For 10 crystals of the WC type, the lattice parameter a and density of states near the Fermi level were computed with CP2K using rev-vdW-DF2. The values are collected in the table below.

```json
[
  {"crystal": "RuMo", "a (Å)": 2.77, "DOS within 0.2 eV of the Fermi level (states/eV per atom)": 0.9},
  {"crystal": "PtRu", "a (Å)": 2.77, "DOS within 0.2 eV of the Fermi level (states/eV per atom)": 1.4},
  {"crystal": "WN", "a (Å)": 2.85, "DOS within 0.2 eV of the Fermi level (states/eV per atom)": 0.5},
  {"crystal": "SiC", "a (Å)": 2.86, "DOS within 0.2 eV of the Fermi level (states/eV per atom)": 0.3},
  {"crystal": "MoN", "a (Å)": 2.87, "DOS within 0.2 eV of the Fermi level (states/eV per atom)": 0.6},
  {"crystal": "TiTa", "a (Å)": 2.90, "DOS within 0.2 eV of the Fermi level (states/eV per atom)": 1.5},
  {"crystal": "WC", "a (Å)": 2.91, "DOS within 0.2 eV of the Fermi level (states/eV per atom)": 0.1},
  {"crystal": "TaN", "a (Å)": 2.93, "DOS within 0.2 eV of the Fermi level (states/eV per atom)": 0.0},
  {"crystal": "NbN", "a (Å)": 2.96, "DOS within 0.2 eV of the Fermi level (states/eV per atom)": 0.1},
  {"crystal": "InN", "a (Å)": 3.27, "DOS within 0.2 eV of the Fermi level (states/eV per atom)": 0.2}
]
```

The table shows a general tendency for the lattice parameter a to decrease with increasing density of states near the Fermi level, even if individual crystals depart from it. A comparison of TiTa with WN runs the other way. With 1.5 states/eV per atom against 0.5 states/eV per atom, the density of states near the Fermi level of TiTa is higher, while its lattice parameter a, 2.90 Å against 2.85 Å, is larger. Of the crystals listed, 5 contain nitrogen. Their mean lattice parameter a is 2.98 Å, against 2.84 Å for the remainder.